**Crystals that contain sulfur: maximum zone-centre phonon frequency without LO shift, minimum optical phonon frequency and formation energy**

Below are the maximum zone-centre phonon frequency without LO shift, minimum optical phonon frequency and formation energy for 16 crystals that contain sulfur, calculated with MACE-MPA-0 as implemented in MACE 0.3.16.

```
crystal             max. phonon at Γ, no LO shift (cm⁻¹)  min. optical phonon at Γ (cm⁻¹)  formation energy (eV/atom)
Sr2TiRuS6 (I4/m)                                     381                          -161.59                     -1.1677
NaAlTeS (Pmm2)                                       361                            44.57                     -0.8696
InPbS2 (P4/mmm)                                      145                            24.97                     -0.4387
SnSb2Te2S2 (I-4m2)                                   221                          -208.36                     -0.0732
NaLiCu2S2 (Immm)                                     407                           -29.17                     -0.6616
YCuSO (Pmm2)                                         411                            93.91                     -1.7911
Al3InS6 (Cm)                                         450                            54.22                     -0.8987
HfMnCu2S4 (I-42m)                                    358                            55.32                     -0.7683
KNbSO2 (P4mm)                                        474                            84.18                     -2.0374
SrTiSnPbS6 (F-43m)                                   422                          -148.49                     -0.7601
Si2GeSnS8 (Pmmm)                                     360                          -207.98                     -0.1414
Sc2SO2 (I4/mmm)                                      578                           -38.51                     -2.9925
CdHg2Se2S (Imm2)                                     222                            24.84                     -0.3402
BaCa2PbS (P4/mmm)                                    235                           -62.49                     -1.0100
Ge5SeS4 (Immm)                                       237                           -93.57                     -0.2010
GaCuS2 (I-42d)                                       329                            79.85                     -0.5916
```

SnSb2Te2S2 has the highest formation energy in the table at -0.0732 eV/atom, while Sc2SO2 has the lowest at -2.9925 eV/atom. Crystals with a higher formation energy tend to have a lower maximum zone-centre phonon frequency without LO shift, though the trend is not strict. This does not hold for NaLiCu2S2 and BaCa2PbS: the formation energy of NaLiCu2S2 is higher (-0.6616 eV/atom compared with -1.0100 eV/atom), but its maximum zone-centre phonon frequency without LO shift is higher, 407 cm⁻¹ against 235 cm⁻¹. The mean formation energy is -2.2737 eV/atom over the 3 crystals that contain oxygen and -0.6094 eV/atom over the others.

As for the phonon table, the negative frequencies are imaginary ones written with a minus sign. Their presence means this form of the structure is not stable.